For 7 sheets that contain germanium I have put together the band gap and electron affinity below. None of these numbers are measured. They come from HSE06 calculations run in VASP. Before these calculations, the structures were relaxed with PBEsol, which is a different method from the one used for the values here.

\begin{tabular}{lrr}
\hline
crystal & band gap (eV) & electron affinity (eV) \\
\hline
MgGeI4 & 3.167 & 3.06 \\
Ge3SnC4 & 2.854 & 2.31 \\
Ge2IBr3 & 2.852 & 3.74 \\
CdGeI4 & 2.814 & 3.48 \\
ZnGeI4 & 2.406 & 3.60 \\
HgGeI4 & 1.694 & 4.60 \\
GeSnBi4Se8 & 0.890 & 4.81 \\
\hline
\end{tabular}

The electron affinity ranges from 2.31 eV for Ge3SnC4 up to 4.81 eV for GeSnBi4Se8. As a rough guide, the crystals whose electron affinity is larger are mostly the ones whose band gap is smaller. An example that does not fit is MgGeI4, whose electron affinity of 3.06 eV is larger than the 2.31 eV of Ge3SnC4, while its band gap, at 3.167 eV, is larger than the 2.854 eV of Ge3SnC4.